# Calculated density of states near the Fermi level and minimum optical phonon frequency for crystals that contain sulfur

This brief covers 12 crystals that contain sulfur. For each, it gives density of states near the Fermi level and minimum optical phonon frequency. The values come from PBEsol calculations run in the unnamed plane-wave code.

| crystal | structure | DOS within 0.2 eV of the Fermi level (states/eV per atom) | min. optical phonon at Γ (cm⁻¹) |
|---|---|---|---|
| Cu2SnS3 | Imm2 | 0.07 | 65.20 |
| Cd4TeS3 | R-3m | 0.16 | 49.05 |
| Cu3SbS4 | I-42m | 0.26 | 75.53 |
| Zn2Cu3S5 | I4/mmm | 0.45 | 54.54 |
| Sc2Ni3S2 | R-3m | 0.45 | −40.59 |
| BaPdS2O | Cmcm | 0.49 | −81.43 |
| In4Se3S | Pm-3m | 0.51 | 34.28 |
| Ta2S5 | Cmmm | 0.53 | −105.65 |
| Ti2SeS | P-6m2 | 0.53 | 207.59 |
| TiS | NiAs type | 0.57 | 255.51 |
| CsHgMoS4 | F-43m | 0.59 | −98.07 |
| VS2 | rutile | 0.77 | 47.04 |

No crystal here exceeds VS2 in density of states near the Fermi level, at 0.77 states/eV per atom. None falls below Cu2SnS3, at 0.07 states/eV per atom. No clear trend links the density of states near the Fermi level to the minimum optical phonon frequency here. Split the table by whether the crystals contain copper. The 3 that do average 0.26 states/eV per atom in density of states near the Fermi level. The rest average 0.51 states/eV per atom. Some phonon frequencies in the table are negative. These are imaginary frequencies. They mean the structure is not stable in this form.